**Point defects in crystals that contain molybdenum: outward shift of the neighbours and defect formation energy**

The outward shift of the neighbours and defect formation energy below were calculated for 13 point defects in crystals that contain molybdenum with MACE-MPA-0, using MACE 0.3.16.

| crystal | crystal structure | defect | mean outward shift of neighbours (Å) | defect formation energy (eV) |
|---|---|---|---|---|
| WMoSi2C4 | P3m1 | C vacancy (next to 3 Mo and 1 Si), cell of 31 atoms | -0.183 | 0.7 |
| MoSiC2 | P-4m2 | Si-on-Mo antisite, cell of 32 atoms | -0.127 | -0.8 |
| MoP | P6_3/mmc | Mo vacancy (site 2 of 2), cell of 31 atoms | -0.083 | 2.1 |
| TaWMo3P5 | P3m1 | Mo vacancy (site 1 of 3), cell of 29 atoms | -0.066 | 1.8 |
| Ti2AlMo | Heusler | Mo-on-Al antisite, cell of 32 atoms | -0.050 | 1.0 |
| RuMo3Si8 | Cmmm | Si vacancy (next to 3 Mo, 1 Ru and 4 Si), cell of 23 atoms | -0.044 | 1.5 |
| NbWMo2 | Cmm2 | W vacancy, cell of 35 atoms | -0.014 | 3.7 |
| NbAl10Mo | R-3 | Mo-on-Al antisite (next to 9 Al and 3 Nb), cell of 48 atoms | -0.007 | 0.2 |
| W3MoSi8 | P2/m | W-on-Si antisite (site 3 of 4), cell of 24 atoms | 0.017 | 3.0 |
| W2MoSi6 | C222 | W-on-Si antisite (next to 3 Mo, 5 Si and 2 W), cell of 36 atoms | 0.020 | 2.3 |
| NbMoCN | P3m1 | Nb vacancy, cell of 35 atoms | 0.026 | 2.3 |
| ReW2MoS8 | – | S-on-W antisite, sheet, cell of 36 atoms | 0.031 | 4.6 |
| MoSi4C5 | P3m1 | Si vacancy (site 4 of 4), cell of 39 atoms | 0.227 | 5.3 |

Defect formation energy and outward shift of the neighbours mostly rise together: a higher defect formation energy usually means a larger outward shift of the neighbours. Not all crystals follow this. The Mo vacancy in MoP has a higher defect formation energy than the Mo-on-Al antisite in NbAl10Mo (2.1 eV against 0.2 eV) but a smaller outward shift of the neighbours (-0.083 Å against -0.007 Å).

Each defect is neutral, and its energy counts atoms as exchanged with the pure elements.